# Gap between filled and empty levels and maximum atomic spin moment of point defects in crystals that contain phosphorus

The table below lists the gap between filled and empty levels and maximum atomic spin moment of 8 point defects in crystals that contain phosphorus, all calculated with r2SCAN+D3(BJ)-ATM in the unnamed code.

| crystal | crystal structure | defect | gap between filled and empty levels (eV) | max. spin moment of an atom (μB) |
|---|---|---|---|---|
| Mg2PN3 | Cmc2_1 | Se-doped, cell of 36 atoms | 0.6 | 0.096 |
| CuPN2 | I-42d | Sn-doped, cell of 40 atoms | 0.0 | 0.107 |
| AlP | wurtzite | Al vacancy, cell of 47 atoms | 0.4 | 0.312 |
| NbPS4 | I-4 | Mo-doped, cell of 48 atoms | 0.0 | 0.553 |
| ZrPCl | P3m1 | Cl vacancy, +2.4% biaxial strain in the (0001) plane, cell of 26 atoms | 0.1 | 0.069 |
| Li3P | P6_3/mmc | 5.56% Ge, +2% biaxial strain in the (0001) plane | 0.0 | 0.175 |
| Al5In2As4P3 | R3m | Si-doped, cell of 42 atoms | 0.0 | 0.166 |
| Cu2AgPS4 | Pmn2_1 | Br-doped, cell of 32 atoms | 0.3 | 0.191 |

Within this table, knowing the gap between filled and empty levels of a crystal gives little indication of its maximum atomic spin moment. The largest maximum atomic spin moment in the table belongs to Mo-doped NbPS4 (0.553 μB), and the smallest to the Cl vacancy in ZrPCl (0.069 μB).